Density and volume per atom for a set of crystals that contain magnesium

For 12 crystals that contain magnesium, we calculated the density and volume per atom using r2SCAN as implemented in the unnamed code, and the results are collected here. We list the mean atomic mass for reference. It follows from the formula.

| crystal | density (g/cm³) | volume per atom (Å³) | mean atomic mass (u) |
|---|---|---|---|
| MgRuSn4 (I4/mcm) | 7.67 | 21.65 | 100 |
| MgZn2Te3 (Pmm2) | 4.92 | 30.27 | 90 |
| MgCd5As4 (P-42m) | 5.77 | 25.49 | 89 |
| Li4MgBi3 (I4/mmm) | 6.15 | 22.92 | 85 |
| MgZn3Se4 (Cc) | 4.71 | 23.62 | 67 |
| Mg3SbAs (Cmme) | 3.45 | 25.99 | 54 |
| MgHfO3 (P4mm) | 6.08 | 13.70 | 50 |
| MgZrN2 (R-3m) | 5.20 | 11.46 | 36 |
| Mg3CdSiSnO8 (R3m) | 4.94 | 11.06 | 33 |
| MgNiO3 (R-3) | 4.69 | 9.28 | 26 |
| Mg4Si3SnN8 (P3m1) | 3.71 | 11.53 | 26 |
| MgTiO3 (cubic perovskite) | 3.62 | 11.03 | 24 |

As a general tendency, the mean atomic mass is higher in crystals whose volume per atom is larger. An exception appears for Mg3SbAs and MgRuSn4, where Mg3SbAs has the larger volume per atom (25.99 Å³ against 21.65 Å³) but a lower mean atomic mass (54 u against 100 u). The mean volume per atom comes to 11.27 Å³ across the 4 crystals that contain oxygen, and to 21.62 Å³ across the others. The volume per atom is largest for MgZn2Te3 (30.27 Å³) and smallest for MgNiO3 (9.28 Å³).